For 12 crystals of space group R3m, the table reports the mean nearest-neighbour distance and density. These are calculated values: MACE 0.3.16 was used with MACE-MPA-0 throughout. Unlike the other columns, the mean atomic mass was not calculated but taken from the formula of each crystal.

| crystal | mean nearest-neighbour distance (Å) | mean atomic mass (u) | density (g/cm³) |
|---|---|---|---|
| Ti2Pt2SiGe | 2.55 | 97.77 | 9.254 |
| GaIn3SbAs3 | 2.63 | 95.09 | 5.310 |
| Ge2Sn3C3 | 2.16 | 67.18 | 6.298 |
| GdGa3B3 | 1.95 | 56.98 | 5.478 |
| AlIn3N4 | 2.07 | 53.43 | 6.047 |
| RbS3Br | 2.57 | 52.31 | 2.475 |
| LuGaFeO4 | 2.03 | 52.08 | 6.800 |
| Ga3InN4 | 1.98 | 47.50 | 6.221 |
| Ca3BiPO8 | 1.89 | 37.55 | 4.345 |
| MgGa2O4 | 1.96 | 32.54 | 5.075 |
| CuCSN | 1.48 | 30.41 | 2.814 |
| Si3CO8 | 1.51 | 18.69 | 2.026 |

The mean nearest-neighbour distance ranges from 1.48 Å for CuCSN to 2.63 Å for GaIn3SbAs3. There is a tendency, with some exceptions, for the mean nearest-neighbour distance to be larger in crystals where the mean atomic mass is higher. Not every pair follows the trend. GdGa3B3, whose mean atomic mass is higher than that of LuGaFeO4 (56.98 u versus 52.08 u), has a mean nearest-neighbour distance of 1.95 Å, which is smaller than the 2.03 Å found for LuGaFeO4. A further exception is Ge2Sn3C3 compared with RbS3Br: Ge2Sn3C3 has the higher mean atomic mass (67.18 u against 52.31 u), yet its mean nearest-neighbour distance of 2.16 Å is smaller than the 2.57 Å found for RbS3Br. Calculations of this kind do not show whether all of these crystals can be made, and some of them exist only on paper.